## Films that contain titanium: calculated work function and density of states near the Fermi level

In the table, calculated values of the work function and density of states near the Fermi level are given for 6 films that contain titanium. The calculations were performed with CP2K at the rev-vdW-DF2 level. The crystal structures had been relaxed beforehand with PBE.

```
crystal        crystal structure    film  work function (eV)  DOS within 0.2 eV of the Fermi level (states/eV per atom)
TiGaSb(100)                 Fdd2   6.7 Å                 4.3                                                        0.9
TiNb2CN2(110)               I4mm   6.6 Å                 3.5                                                        0.4
TiN(001)               rock salt  19.1 Å                 3.2                                                        0.4
TiNbP2(100)                 Imm2   9.9 Å                 4.7                                                        0.8
TiTa(110)              CsCl type   9.3 Å                 4.7                                                        1.7
HfTiN2(010)                 Pmmn   4.4 Å                 2.9                                                        0.4
```

When the crystals are divided according to whether they contain nitrogen, mean work functions of 3.2 eV (for the 3 that do) and 4.6 eV (for the others) are found. A tendency is observed for the work function to be larger where the density of states near the Fermi level is higher. TiGaSb(100) goes against this: its density of states near the Fermi level is higher than that of TiNbP2(100) (0.9 states/eV per atom against 0.8 states/eV per atom), yet its work function is smaller (4.3 eV against 4.7 eV).